The following table gives calculated values of band gap, elastic constant C44 and estimated Vickers hardness for 9 crystals that contain phosphorus. The calculations were carried out in the unnamed code at the r2SCAN level.

| crystal | band gap (eV) | C44 (GPa) | estimated Vickers hardness (GPa) |
|---|---|---|---|
| Ga5AsP4 (I-4) | 1.81 | 70.4 | 8 |
| Al5AsP4 (I-4) | 1.89 | 65.1 | 8 |
| Ga4SbAs2P (P-42m) | 0.54 | 57.0 | 7 |
| Ga3As2P (P3m1) | 1.30 | 45.2 | 8 |
| In5AsP4 (I-4) | 0.83 | 44.3 | 5 |
| In4As3P (P-43m) | 0.30 | 40.0 | 5 |
| Ga2InP3 (P6_3mc) | 1.29 | 37.9 | 7 |
| Al2InAs2P (P3m1) | 1.82 | 35.6 | 6 |
| In3AsPN (P3m1) | 0.00 | 27.1 | 4 |

Within the table, Ga5AsP4 has the highest elastic constant C44, at 70.4 GPa, while In3AsPN has the lowest, at 27.1 GPa. A general tendency emerges from the data, in that a higher estimated Vickers hardness is usually found in crystals with a higher elastic constant C44. An exception to the trend appears when In5AsP4 is compared with Ga2InP3. The elastic constant C44 of In5AsP4, 44.3 GPa, is higher than that of Ga2InP3, 37.9 GPa, and still its estimated Vickers hardness is lower, 5 GPa against 7 GPa.